Crystals that contain cobalt: degree of spin polarisation near the Fermi level and density of states near the Fermi level

The data set covers 6 crystals that contain cobalt. Their degree of spin polarisation near the Fermi level and density of states near the Fermi level are computed values, from PBEsol calculations run in Quantum ESPRESSO. Please note that the mean atomic mass is fixed by the formula alone and is not one of the calculated quantities.

```
crystal    structure  degree of spin polarisation (%)  mean atomic mass (u)  DOS within 0.2 eV of the Fermi level (states/eV per atom)
ZrVCoSi2       I-4m2                              6.2                    51                                                       0.72
MnCoS2         P-3m1                             12.2                    44                                                       0.57
MnCoAs          Pmm2                             52.5                    63                                                       0.63
CoNiCu3Pt       P4mm                             58.7                    84                                                       1.04
FeCo2Ni        I-4m2                             59.7                    58                                                       0.82
CoNi3Pd2          C2                             77.9                    75                                                       1.38
```

Across the set, degree of spin polarisation near the Fermi level ranges from 6.2 % for ZrVCoSi2 to 77.9 % for CoNi3Pd2. Crystals with a higher degree of spin polarisation near the Fermi level generally also have a higher density of states near the Fermi level, although the pattern is not without exceptions. One counter-example is MnCoS2, whose degree of spin polarisation near the Fermi level of 12.2 % is higher than the 6.2 % of ZrVCoSi2. Even so, its density of states near the Fermi level is lower, at 0.57 states/eV per atom compared with 0.72 states/eV per atom.